The gap between filled and empty levels, change in volume per atom and substitution energy given here for 10 point defects in crystals that contain caesium come from PBEsol calculations in the unnamed code.

| crystal | crystal structure | defect | gap between filled and empty levels (eV) | change in volume (%) | substitution energy (eV) |
|---|---|---|---|---|---|
| Cs2SnI6 | Fm-3m | Ta-doped, cell of 36 atoms | 0.0 | -0.477 | -0.70 |
| Cs3RbF4 | Pm-3m | K-doped, cell of 32 atoms | 5.2 | -0.637 | 0.07 |
| Cs4AgAu3O4 | Fmm2 | Pb-doped, cell of 36 atoms | 0.1 | 2.078 | 0.71 |
| Cs4CdAsP | R3m | Li-doped, cell of 28 atoms | 0.0 | -0.914 | 0.73 |
| Cs5RbCl6 | P-3m1 | I-doped, cell of 36 atoms | 4.4 | 1.842 | 0.81 |
| CsGeBr3 | R3m | Sb-doped, cell of 35 atoms | 0.0 | -0.347 | 1.12 |
| Cs2PtIBr3 | Amm2 | Se-doped, cell of 28 atoms | 0.1 | -0.415 | 1.61 |
| CsRbIn2Te4 | C2 | P-doped, cell of 32 atoms | 0.1 | -1.802 | 1.90 |
| Cs3RbI2Br2 | R-3m | Se-doped, cell of 32 atoms | 0.0 | -0.929 | 2.73 |
| CsHClF | Ima2 | Se-doped, cell of 32 atoms | 0.5 | 0.033 | 3.21 |

The highest substitution energy belongs to Se-doped CsHClF (3.21 eV), the lowest substitution energy to Ta-doped Cs2SnI6 (-0.70 eV). Across these crystals, substitution energy and change in volume per atom vary without a clear connection. Defect energies are for neutral defects, with atoms exchanged with the pure elements.